Calculated values of volume per atom, formation energy and density for crystals of space group Fm-3m that contain fluorine

Calculations with SevenNet-l3i5, carried out in SevenNet 0.13.0, gave the volume per atom, formation energy and density of 12 crystals of space group Fm-3m that contain fluorine shown in the table. The mean atomic mass in the table was obtained from the chemical formula and was not a result of the calculations. Whether all of these crystals can actually be made was not addressed by the calculations, and some of them exist only on paper.

```
crystal      mean atomic mass (u)  volume per atom (Å³)  formation energy (eV/atom)  density (g/cm³)
RbKMg2F6                    28.72                13.707                       -3.31              3.5
YF3                         36.48                10.921                       -3.82              5.5
InF3                        42.95                 9.620                       -1.96              7.4
RbKCd2F6                    46.34                18.051                       -2.49              4.3
Na6Te2ClO8F                 31.98                17.805                       -1.57              3.0
Cs2YAgF6                    57.66                20.745                       -3.02              4.6
Cs2TlBiF6                   79.32                24.684                       -2.51              5.3
Cs2CaHgF6                   62.05                19.949                       -2.76              5.2
Na6Se2ClO8F                 26.57                16.067                       -1.58              2.7
Cs2AuPtF6                   77.19                19.369                       -1.78              6.6
Na6S2ClO8F                  21.36                14.748                       -1.94              2.4
Tl3BiF6                     93.61                23.457                       -2.02              6.6
```

In most cases, a larger volume per atom was accompanied by a higher mean atomic mass. The trend was broken by Na6Se2ClO8F and InF3: although the volume per atom was larger for Na6Se2ClO8F (16.067 Å³) than for InF3 (9.620 Å³), the mean atomic mass of Na6Se2ClO8F was lower, at 26.57 u against 42.95 u. In the series Na6S2ClO8F 14.748 Å³, Na6Se2ClO8F 16.067 Å³, Na6Te2ClO8F 17.805 Å³, where only one element changed down a group, the volume per atom increased at each step. With 24.684 Å³, Cs2TlBiF6 showed the largest volume per atom of all entries. At the other end, the volume per atom of InF3 was 9.620 Å³. A mean volume per atom of 21.187 Å³ was found for the 4 crystals that contain caesium, against 15.547 Å³ for the others.